The table lists the minimum direct gap, effective electron mass and effective hole mass of 7 crystals that contain sulfur, as calculated with optB86b-vdW in VASP. The calculations were based on structures previously relaxed with r2SCAN. Values of the mean atomic mass derive from the formula rather than from the calculations.

| crystal | structure | minimum direct gap (eV) | electron mass (mₑ) | mean atomic mass (u) | hole mass (mₑ) |
|---|---|---|---|---|---|
| Mg5Te4S | I-4m2 | 2.2 | 0.21 | 66.40 | 0.5 |
| BaSrCu2S2F2 | P4mm | 1.7 | 0.33 | 56.77 | 0.9 |
| NaLiS2 | P6_3/mmc | 1.4 | 0.71 | 23.51 | 1.0 |
| Zn5TeS4 | I-4m2 | 1.2 | 0.15 | 58.27 | 0.5 |
| LiNbS3 | R3c | 1.1 | 0.77 | 39.21 | 0.8 |
| TiZnCu2Se2S2 | Fmm2 | 0.6 | 1.16 | 57.80 | 0.9 |
| InAgS2 | I-42d | 0.4 | 0.08 | 71.70 | 0.2 |

- A tendency is seen for the mean atomic mass to be lower in crystals whose effective hole mass is larger.
- An exception is TiZnCu2Se2S2: its effective hole mass is larger than that of LiNbS3 (0.9 mₑ against 0.8 mₑ), yet its mean atomic mass is higher (57.80 u against 39.21 u).
- The effective hole mass ranges from 0.2 mₑ for InAgS2 to 1.0 mₑ for NaLiS2.